**Work function and density of states near the Fermi level of films with (110) faces**

We calculated the work function and density of states near the Fermi level of 6 films with (110) faces with r2SCAN+SOC, using VASP. The results are collected in the table. Structure relaxation had been done in advance, with PBEsol.

| crystal | crystal structure | film | work function (eV) | DOS within 0.2 eV of the Fermi level (states/eV per atom) |
|---|---|---|---|---|
| LiBi(110) | P4/mmm | 21.3 Å | 3.7 | 0.25 |
| LaPtGe(110) | I4_1md | 6.0 Å | 3.5 | 0.63 |
| RhPb(110) | CsCl type | 7.0 Å | 4.2 | 0.66 |
| WMo2(110) | – | 9 Å, Mo at the surface | 4.8 | 0.78 |
| ReWMo(110) | – | 9 Å, Re at the surface | 5.0 | 0.84 |
| CoNi(110) | P4/mmm | 8.6 Å | 4.7 | 0.84 |

In most cases, the crystals with the higher density of states near the Fermi level also showed the larger work function. LaPtGe(110) and LiBi(110) went against the tendency. The density of states near the Fermi level was higher for LaPtGe(110) (0.63 states/eV per atom) than for LiBi(110) (0.25 states/eV per atom), while the work function of LaPtGe(110) (3.5 eV) was smaller than that of LiBi(110) (3.7 eV). Of the crystals in the table, ReWMo(110) had the largest work function (5.0 eV) and LaPtGe(110) the smallest work function (3.5 eV).